What the table holds is the work function, surface energy and mean nearest-neighbour distance of 7 films with (11-20) faces, and every value comes from a rev-vdW-DF2 calculation run in CP2K.

```
crystal        crystal structure   film  work function (eV)  surface energy (J/m²)  mean nearest-neighbour distance (Å)
LuB2(11-20)               P6/mmm  9.6 Å                3.53                    2.9                               2.0319
MoN(11-20)               WC type  7.1 Å                4.39                    2.4                               2.1280
Al2CS(11-20)                R-3m  4.8 Å                4.13                    1.9                               2.0462
BaPdAs(11-20)              P-6m2  6.5 Å                3.28                    0.9                               2.7778
PdTeSe(11-20)               P3m1  7.8 Å                4.91                    0.9                               2.5997
Pb2SeS(11-20)               R-3m  6.5 Å                4.35                    0.7                               2.9591
InBSbN(11-20)               P3m1  5.4 Å                4.69                    0.5                               1.8308
```

If we look down the mean nearest-neighbour distance column, Pb2SeS(11-20) has the largest mean nearest-neighbour distance, 2.9591 Å, while InBSbN(11-20) has the smallest mean nearest-neighbour distance, 1.8308 Å. Here the mean nearest-neighbour distance doesn't say much about the surface energy, and the two don't line up in any clear way. In mean nearest-neighbour distance, LuB2(11-20) and Al2CS(11-20) are almost level, 2.0319 Å against 2.0462 Å. In surface energy they are clearly apart, 2.9 J/m² against 1.9 J/m².